This table gives calculated values of the maximum gap near the Fermi level and defect formation energy for 6 point defects in crystals that contain silicon, obtained with PBE in ABINIT 10.8.3.

| crystal | crystal structure | defect | max. gap near the Fermi level (eV) | defect formation energy (eV) |
|---|---|---|---|---|
| SiO2 | rutile | H interstitial, cell of 49 atoms | 5.06 | 5.2 |
| ZrHfSi2O8 | I-4 | Si vacancy (site 1 of 2), cell of 23 atoms | 3.67 | 13.4 |
| Si3N4 | P31c | Si vacancy (site 1 of 2), cell of 27 atoms | 2.79 | 9.8 |
| SiC | Imm2 | C-on-Si antisite, +2.25% biaxial strain in the (110) plane, cell of 32 atoms | 1.24 | 4.5 |
| Si | diamond | O interstitial, cell of 33 atoms | 0.59 | -2.4 |
| Si4Ge | Cm | Cu interstitial, cell of 31 atoms | 0.32 | 1.5 |

As a rule, a larger maximum gap near the Fermi level goes with a higher defect formation energy, though not in every case. The tendency does not hold for the H interstitial in SiO2 and the Si vacancy in ZrHfSi2O8. The maximum gap near the Fermi level of the H interstitial in SiO2, 5.06 eV, is larger than that of the Si vacancy in ZrHfSi2O8, 3.67 eV, but its defect formation energy, 5.2 eV, is lower than the 13.4 eV of the Si vacancy in ZrHfSi2O8. Of the crystals listed, the H interstitial in SiO2 has the largest maximum gap near the Fermi level, 5.06 eV, and the Cu interstitial in Si4Ge has the smallest, 0.32 eV.